**Results for crystals that contain oxygen: band gap and net spin moment per atom**

For 8 crystals that contain oxygen, the table gives the band gap and net spin moment per atom as we calculate them with rSCAN, using GPAW 26.7.0. A relaxation with r2SCAN provides the crystal structures for these calculations. We add the mean atomic mass from the formula. It is not a result of the calculations.

| crystal | structure | mean atomic mass (u) | band gap (eV) | net moment per atom (μB) |
|---|---|---|---|---|
| LaVO3 | R-3c | 47.57 | 0.00 | 0.40 |
| Nb3VO8 | Cmmm | 38.14 | 0.00 | 0.33 |
| TiFeBi2O6 | Amm2 | 61.77 | 0.32 | 0.40 |
| Li3Fe3NiO8 | R-3m | 25.00 | 0.38 | 1.00 |
| Li3Fe3PdO8 | R-3m | 28.18 | 0.72 | 1.00 |
| BaSrMn2O6 | P-6m2 | 43.08 | 1.15 | 0.60 |
| Mn2SeSO8 | Amm2 | 29.07 | 1.63 | 0.83 |
| MnSO4 | Cmcm | 25.17 | 2.54 | 0.83 |

As a tendency, the table pairs a larger net spin moment per atom with a lower mean atomic mass. LaVO3 and Nb3VO8 go against this tendency. The net spin moment per atom of LaVO3 is larger (0.40 μB against 0.33 μB), yet its mean atomic mass is higher (47.57 u against 38.14 u).